For 11 crystals that contain sulfur we tabulate the densities of states near the Fermi level. These are computed results, obtained with r2SCAN using VASP 6.6.1. Note for reference: the atomic positions and cells were relaxed with PBE before these calculations were run. We include the mean atomic mass for comparison, but it is derived from the formula rather than from the calculations.

| crystal | mean atomic mass (u) | DOS within 0.2 eV of the Fermi level (states/eV per atom) |
|---|---|---|
| KNi2S2 (I4/mmm) | 44.12 | 0.81 |
| FeS (Pnma) | 43.95 | 0.62 |
| PdS2 (I4_1/amd) | 56.85 | 0.61 |
| LuTiSO6 (P312) | 38.99 | 0.48 |
| Hf2InS3 (P-3m1) | 94.66 | 0.42 |
| CoMo2S4 (C2/m) | 54.15 | 0.39 |
| CuS (P4_2/mmc) | 47.80 | 0.39 |
| Au2As2TeSe2S3 (Cm) | 92.55 | 0.36 |
| CuBiS2 (P4/mmm) | 84.16 | 0.30 |
| In2SnTe2S2 (I-4m2) | 95.38 | 0.23 |
| Hf3P2S3 (P-62m) | 86.70 | 0.13 |

As a general trend, a crystal with a higher mean atomic mass tends to have a lower density of states near the Fermi level. Compare Hf2InS3 with CuBiS2. The mean atomic mass is 94.66 u for Hf2InS3 and 84.16 u for CuBiS2, so Hf2InS3 has the higher mean atomic mass, but its density of states near the Fermi level is higher: 0.42 states/eV per atom against 0.30 states/eV per atom. Compare also KNi2S2 with LuTiSO6. Of the two, KNi2S2 has the higher mean atomic mass, 44.12 u as opposed to 38.99 u, and yet the higher density of states near the Fermi level, 0.81 states/eV per atom as opposed to 0.48 states/eV per atom. The density of states near the Fermi level ranges from 0.13 states/eV per atom for Hf3P2S3 up to 0.81 states/eV per atom for KNi2S2.